For 8 crystals that contain yttrium, the table gives the Poisson's ratio, longitudinal speed of sound and band gap as calculated with LDA in CP2K 2026.2.

```
crystal    structure  Poisson's ratio  longitudinal speed of sound (km/s)  band gap (eV)
Y2VAsO8        I-4m2            0.337                                6.95           3.41
YInO3            R3c            0.338                                6.16           2.68
YInAg2S4         I-4            0.436                                4.06           1.25
YSc2InN4      I4/mmm            0.238                                7.91           0.50
YAlN2           R-3m            0.283                                7.94           0.48
YZn        CsCl type            0.288                                4.41           0.00
YAl3      Cu3Au type            0.176                                6.75           0.00
YSc2N3          Immm            0.201                                8.93           0.00
```

Grouping the crystals helps here: the 3 that contain nitrogen have a mean band gap of 0.33 eV, the rest a mean of 1.47 eV. A larger band gap mostly goes with a higher Poisson's ratio in this table. The tendency does not hold for Y2VAsO8 and YInAg2S4: Y2VAsO8 has the larger band gap, 3.41 eV against 1.25 eV, but a lower Poisson's ratio, 0.337 against 0.436. Compare YSc2InN4 and YZn as well. The band gap of YSc2InN4 (0.50 eV) is larger than that of YZn (0.00 eV), while the Poisson's ratio of YSc2InN4 is lower, with 0.238 against 0.288.

Keep in mind that LDA usually gives band gaps smaller than those measured.